I calculated the formation energy, density and volume per atom of 12 crystals of two elements with PBEsol in CP2K, and the table below lists the results. The mean atomic mass is not a result of the calculations. It follows directly from the formula.

| crystal | structure | formation energy (eV/atom) | mean atomic mass (u) | density (g/cm³) | volume per atom (Å³) |
|---|---|---|---|---|---|
| YIr | CsCl type | -0.7180 | 140.6 | 11.977 | 19.5 |
| TaGe | I-4m2 | 0.2948 | 126.8 | 11.804 | 17.8 |
| AgPb3 | Cu3Au type | 0.1084 | 182.4 | 10.863 | 27.9 |
| Zr10Pb7 | P-31m | -0.2505 | 139.0 | 9.851 | 23.4 |
| NiCu4 | R-3m | 0.0060 | 62.6 | 9.209 | 11.3 |
| Nb3Sn | Pm-3n | -0.1240 | 99.4 | 8.842 | 18.7 |
| TiSn | NiAs type | -0.0828 | 83.3 | 6.250 | 22.1 |
| RuSi | zinc blende | 0.3918 | 64.6 | 5.800 | 18.5 |
| Ge11Pb | P3m1 | 0.0922 | 83.8 | 5.524 | 25.2 |
| Ba4As3 | I-43d | -1.0849 | 110.6 | 5.210 | 35.2 |
| SiSn3 | P-4m2 | 0.1233 | 96.1 | 4.942 | 32.3 |
| Ca3P2 | P-3m1 | -1.1115 | 36.4 | 2.306 | 26.2 |

Of all entries, YIr comes out with the highest density (11.977 g/cm³), while Ca3P2 has the lowest (2.306 g/cm³). As a rule, a higher mean atomic mass goes with a higher density in this table.

Compare Ba4As3 with NiCu4: the first has the higher mean atomic mass (110.6 u against 62.6 u) and still the lower density (5.210 g/cm³ against 9.209 g/cm³). Its heavier atoms would make Ba4As3 denser than NiCu4, but the larger volume per atom of Ba4As3, 35.2 Å³ against 11.3 Å³, reverses this. I see the same kind of exception for SiSn3 and RuSi. With 96.1 u, SiSn3 has a higher mean atomic mass than RuSi with 64.6 u, but its density of 4.942 g/cm³ is lower than the 5.800 g/cm³ of RuSi. Although the atoms of SiSn3 are heavier than those of RuSi, SiSn3 is the less dense crystal. Its volume per atom, 32.3 Å³, is large enough compared with 18.5 Å³ to outweigh the extra mass.